**Calculated band gaps of crystals that contain selenium**

Using MS1 as implemented in VASP 6.6.1, we computed the band gaps of 7 crystals that contain selenium. The table below summarizes these values. Before these calculations, the structures had been relaxed with HSE06+D3. The mean atomic mass listed here is fixed by the formula and is therefore not an outcome of the calculations.

| crystal | structure | mean atomic mass (u) | band gap (eV) |
|---|---|---|---|
| HfSe3 | P2_1/m | 104 | 0.632 |
| ZrSe3 | P2_1/m | 82 | 0.747 |
| ZrHf3Se12 | Cm | 98 | 0.669 |
| MoSe2 | P6_3/mmc | 85 | 1.102 |
| Zr3HfSe12 | Cm | 87 | 0.722 |
| Ga8Se5S3 | P3m1 | 66 | 1.580 |
| ZrHfSe6 | P-1 | 93 | 0.696 |

In general, the mean atomic mass is lower where the band gap is larger, although the trend is not strict. An exception is MoSe2: its band gap is larger than that of ZrSe3 (1.102 eV against 0.747 eV), yet its mean atomic mass is higher (85 u against 82 u).